For 6 crystals of space group P2_1/m that contain germanium the lattice parameter b, mean nearest-neighbour distance and formation energy were computed with LDA, using SIESTA, and the results are listed below.

| crystal | b (Å) | mean nearest-neighbour distance (Å) | formation energy (eV/atom) |
|---|---|---|---|
| NiPtGe2 | 3.58 | 2.3808 | −0.4007 |
| Si2GeN4 | 2.95 | 1.7417 | −1.2184 |
| Ge2SiN4 | 3.02 | 1.7735 | −0.8075 |
| SiGe2Sb4 | 4.10 | 2.6694 | 0.3367 |
| SiGe2P4 | 3.77 | 2.2984 | 0.2304 |
| GeSeS | 3.50 | 2.4641 | −0.3242 |

SiGe2Sb4 has the largest lattice parameter b, at 4.10 Å, while Si2GeN4 has the smallest, at 2.95 Å. In most cases, a crystal whose lattice parameter b is larger also has a formation energy that is higher. NiPtGe2 goes against this. Its lattice parameter b is larger than that of GeSeS (3.58 Å against 3.50 Å), yet its formation energy is lower (−0.4007 eV/atom against −0.3242 eV/atom).